On the density of states near the Fermi level and distance to the site's neighbours of point defects in crystals that contain carbon

In the table that follows, 12 point defects in crystals that contain carbon are listed together with their density of states near the Fermi level and distance to the site's neighbours, as calculated with PBE in GPAW.

| crystal | crystal structure | defect | DOS within 0.4 eV of the Fermi level (states/eV per atom) | mean distance to neighbours (Å) |
|---|---|---|---|---|
| Si5Ge3C2 | R3m | In-doped, cell of 30 atoms | 0.13 | 2.49 |
| Ti2CN | Imm2 | 25% O | 0.64 | 2.23 |
| Ti3NbAl2C2 | P3m1 | 12.5% Ge | 0.42 | 2.35 |
| TiTaNbC3 | P3m1 | Zr-doped, cell of 24 atoms | 0.32 | 2.28 |
| Nb2AlC | P6_3/mmc | 12.5% Ga | 0.37 | 2.99 |
| TaPC2 | – | Mg-doped, sheet, cell of 32 atoms | 0.28 | 2.15 |
| Hf2InC | P6_3/mmc | 12.5% Sn, +1.5% biaxial strain in the (0001) plane | 0.26 | 3.26 |
| TaNbC2 | P-6m2 | 25% Hf | 0.72 | 2.34 |
| Ti3InC | Pm-3m | 25% Mg | 0.70 | 3.00 |
| TaSiC2 | P6_3mc | Al-doped, cell of 32 atoms | 0.33 | 2.04 |
| NbMoCN | R3m | 25% O | 0.40 | 2.36 |
| Si3Ge3C2 | P3m1 | Sn-doped, cell of 32 atoms | 0.18 | 2.49 |

The values of the density of states near the Fermi level are scattered without apparent order when they are set against the distance to the site's neighbours.